For 9 germanium-doped crystals, distance to the site's neighbours and density of states near the Fermi level were calculated with PBEsol in the unnamed code, and the table gives the results.

| crystal | crystal structure | defect | mean distance to neighbours (Å) | DOS within 0.4 eV of the Fermi level (states/eV per atom) |
|---|---|---|---|---|
| AlSi2O6 | C222 | Ge-doped, cell of 36 atoms | 1.7345 | 0.56 |
| BaBiO3 | R-3 | Ge-doped, cell of 30 atoms | 1.9485 | 0.11 |
| GaFe3 | Cu3Au type | Ge-doped, cell of 32 atoms | 2.5431 | 0.65 |
| Ga7Pt3 | Im-3m | Ge-doped, cell of 40 atoms | 2.5815 | 0.23 |
| GaAl3As4 | P-3m1 | Ge-doped, cell of 32 atoms | 2.6715 | 0.32 |
| CuSn2Sb3 | Cc | Ge-doped, cell of 36 atoms | 2.7042 | 0.18 |
| AlPt3 | Cu3Au type | Ge-doped, cell of 32 atoms | 2.7613 | 0.55 |
| TiAl2 | I4_1/amd | Ge-doped, cell of 24 atoms | 2.8220 | 0.48 |
| LiIn3 | Cu3Au type | Ge-doped, cell of 32 atoms | 3.1018 | 0.37 |

Of all entries, Ge-doped GaFe3 has the highest density of states near the Fermi level (0.65 states/eV per atom) and Ge-doped BaBiO3 the lowest (0.11 states/eV per atom). The table shows no clear tendency connecting density of states near the Fermi level with distance to the site's neighbours. Ge-doped AlSi2O6 and Ge-doped AlPt3 have nearly the same density of states near the Fermi level, 0.56 states/eV per atom and 0.55 states/eV per atom, but clearly different distances to the site's neighbours, 1.7345 Å and 2.7613 Å.